The table below lists the Young's modulus and transverse speed of sound of 17 crystals of four elements, all of which were calculated with MACE-MPA-0 in MACE 0.3.16.

\begin{tabular}{lrrr}
\hline
crystal & structure & Young's modulus (GPa) & transverse speed of sound (km/s) \\
\hline
Zr3Sn2Pb5O15 & R3m & 104.1 & 2.208 \\
Ba3Zr2HfO9 & P4/mmm & 223.7 & 3.656 \\
TiNbW3N5 & P3m1 & 474.2 & 3.788 \\
Ba2TaInO6 & P4/mmm & 199.6 & 3.276 \\
MgZnGa4O8 & F-43m & 189.0 & 3.637 \\
SrHf2SnO6 & P4/mmm & 195.6 & 3.118 \\
Ba2Hf2S3O3 & Fmmm & 136.9 & 2.901 \\
NaTi2BiO6 & P4/mmm & 217.4 & 3.777 \\
Ca2TaAlO6 & P4/mmm & 246.9 & 4.258 \\
MnCo2WP2 & Pmn2\_1 & 252.7 & 3.175 \\
TaCoNi3Ge & P3m1 & 165.2 & 2.348 \\
Na2MgSeS & I2\_12\_12\_1 & 32.6 & 2.390 \\
LaIrPb2O6 & R-3 & 69.1 & 1.682 \\
YInSi2O7 & C2 & 153.6 & 3.669 \\
CdGeH2O4 & Pm & 142.7 & 3.176 \\
Ba2GaOsO6 & Fm-3m & 164.6 & 2.849 \\
NiAuSnSb & P3m1 & 83.8 & 1.771 \\
\hline
\end{tabular}

Among these crystals, TiNbW3N5 has the highest Young's modulus, at 474.2 GPa, while Na2MgSeS has the lowest, at 32.6 GPa. In most cases, the crystals whose transverse speed of sound is higher are also those whose Young's modulus is higher. Against this trend, YInSi2O7 combines a higher transverse speed of sound than MnCo2WP2 (3.669 km/s versus 3.175 km/s) with a Young's modulus that is lower (153.6 GPa versus 252.7 GPa). TiNbW3N5 and NaTi2BiO6 have almost the same transverse speed of sound (3.788 km/s and 3.777 km/s), yet their Young's modulus differs clearly, at 474.2 GPa and 217.4 GPa.